For 18 crystals that contain ruthenium, the following table gives the maximum zone-centre phonon frequency without LO shift, transverse speed of sound and shear modulus. These values come from calculations with MACE-MPA-0, carried out in MACE.

```
crystal      structure  max. phonon at Γ, no LO shift (cm⁻¹)  transverse speed of sound (km/s)  shear modulus (GPa)
LaYRu4Sb4         C2/m                                232.23                              1.93                   32
NiAg2Ru            R3m                                213.45                              2.15                   48
CoRuH3            Cmcm                               1358.20                              2.23                   39
ZnNiRu2         P4/mmm                                206.56                              2.28                   54
Pd3RuSi3Ge          R3                                278.96                              2.40                   49
TiTaNb2Ru4        Amm2                                236.32                              2.68                   77
Ni3RuSi8          Cmmm                                354.80                              2.70                   36
Ti3Nb2Ru5         P2/m                                296.85                              2.71                   67
Ga3Ru5            Cmmm                                213.94                              2.71                   77
TaAlCo5Ru         Pmm2                                312.45                              2.73                   76
Ba2ZrRuO6         C2/m                                632.55                              3.05                   59
Co3RuSi2Ge2         Cm                                392.52                              3.09                   72
Ba2TiRuO6         C2/m                                611.81                              3.17                   63
CoRuSi2         P4/mmm                                390.89                              3.38                   88
FeCoRuSi         F-43m                                297.19                              3.46                   99
K2TaRuO6         Fm-3m                                809.64                              3.78                   86
IrRu7            P-6m2                                216.23                              3.98                  213
Al2CoRu         I4/mmm                                359.79                              4.10                  118
```

The two ends of the table in transverse speed of sound are Al2CoRu, with 4.10 km/s, and LaYRu4Sb4, with 1.93 km/s, the former having the highest transverse speed of sound and the latter the lowest transverse speed of sound. On the whole, the shear modulus and the transverse speed of sound rise together: where the shear modulus is higher, the transverse speed of sound is mostly higher too, with some exceptions. A counterexample is provided by TiTaNb2Ru4, whose shear modulus of 77 GPa is higher than the 59 GPa of Ba2ZrRuO6, while its transverse speed of sound (2.68 km/s) is nevertheless lower than the 3.05 km/s of Ba2ZrRuO6. Ga3Ru5 and Ba2TiRuO6 also do not follow the pattern, since Ga3Ru5 has the higher shear modulus of the two, 77 GPa to 63 GPa, while its transverse speed of sound of 2.71 km/s is lower than the 3.17 km/s of Ba2TiRuO6. Averaged over the 3 crystals that contain nickel, the transverse speed of sound comes to 2.38 km/s. The remaining crystals give a mean of 3.03 km/s.